Titanium vacancies: density of states near the Fermi level and defect formation energy

Calculated values of the density of states near the Fermi level and defect formation energy for 10 titanium vacancies are collected in the table. The calculations used PBE in SIESTA.

| crystal | crystal structure | defect | DOS within 0.4 eV of the Fermi level (states/eV per atom) | defect formation energy (eV) |
|---|---|---|---|---|
| ZrTiN2 | R-3m | Ti vacancy, cell of 27 atoms | 0.292 | 3.071 |
| Ti4CN3 | Cmmm | Ti vacancy (next to 2 C and 4 N), cell of 31 atoms | 0.306 | 4.830 |
| Hf2Ti2CN3 | Pmm2 | Ti vacancy (next to 2 C and 4 N), cell of 31 atoms | 0.306 | 4.526 |
| TiTaAl6 | P4/mmm | Ti vacancy, cell of 31 atoms | 0.316 | 2.606 |
| Hf2Ti3C2N3 | R3m | Ti vacancy (site 3 of 3), cell of 39 atoms | 0.320 | 6.369 |
| HfTi2N3 | P2/m | Ti vacancy (site 1 of 3), cell of 23 atoms | 0.339 | 2.590 |
| Ti2NbCN2 | P3m1 | Ti vacancy (next to 6 N), cell of 23 atoms | 0.341 | 3.650 |
| TiN | I4/mmm | Ti vacancy, +3.6% biaxial strain in the (001) plane, cell of 31 atoms | 0.447 | 3.644 |
| Zr3Ti2Si3 | P6_3/mcm | Ti vacancy, cell of 31 atoms | 0.642 | 3.217 |
| Ti6GaBSb | P-6 | Ti vacancy (14-fold site), cell of 26 atoms | 0.971 | 3.509 |

The density of states near the Fermi level ranges from 0.292 states/eV per atom for the Ti vacancy in ZrTiN2 to 0.971 states/eV per atom for the Ti vacancy in Ti6GaBSb. Comparing the defect formation energy with the density of states near the Fermi level does not reveal any clear pattern here. The 7 crystals that contain nitrogen have a mean density of states near the Fermi level of 0.336 states/eV per atom. For the others, the mean is 0.643 states/eV per atom. For the defect energies, atoms are taken from or given to the pure elements, and the defects carry no charge.